## A comparison of density and volume per atom in crystals of four elements

Listed below are the density and volume per atom of 9 crystals of four elements, as obtained from calculations at the PBEsol level with GPAW 26.7.0. It should be added that the mean atomic mass follows from the formula alone and is not an outcome of the calculations.

| crystal | structure | mean atomic mass (u) | density (g/cm³) | volume per atom (Å³) |
|---|---|---|---|---|
| TiTaAlC | P6_3mc | 67.0 | 8.027 | 13.850 |
| Zr2TiNiSi4 | Pm | 50.2 | 5.341 | 15.597 |
| YSc3In2P6 | C2/m | 53.3 | 4.471 | 19.786 |
| Al4Co2NiIr | Pmmm | 59.6 | 8.217 | 12.042 |
| NaLi2AgCl4 | R3m | 35.8 | 3.170 | 18.763 |
| BaCaSn2O6 | Imm2 | 51.1 | 6.363 | 13.331 |
| CoNi3Si2Ge2 | P4mm | 54.6 | 7.560 | 11.983 |
| MnCr4FeS8 | F-43m | 41.1 | 3.951 | 17.269 |
| Mo2Sn2N5F5 | Pm | 42.5 | 4.831 | 14.591 |

YSc3In2P6 shows the largest volume per atom in the set, 19.786 Å³, while the smallest volume per atom, 11.983 Å³, is found for CoNi3Si2Ge2. For most pairs of crystals in the table, the one with the higher density has the smaller volume per atom. An exception is TiTaAlC. Its density (8.027 g/cm³) is higher than that of BaCaSn2O6 (6.363 g/cm³), yet its volume per atom, 13.850 Å³, is larger than the 13.331 Å³ of BaCaSn2O6. Although TiTaAlC has the larger volume per atom, it is the denser of the two. This follows from the mean atomic mass, which is 67.0 u for TiTaAlC against 51.1 u for BaCaSn2O6. Averaged over the 3 crystals that contain nickel, the volume per atom is 13.207 Å³. The remaining crystals average 16.265 Å³.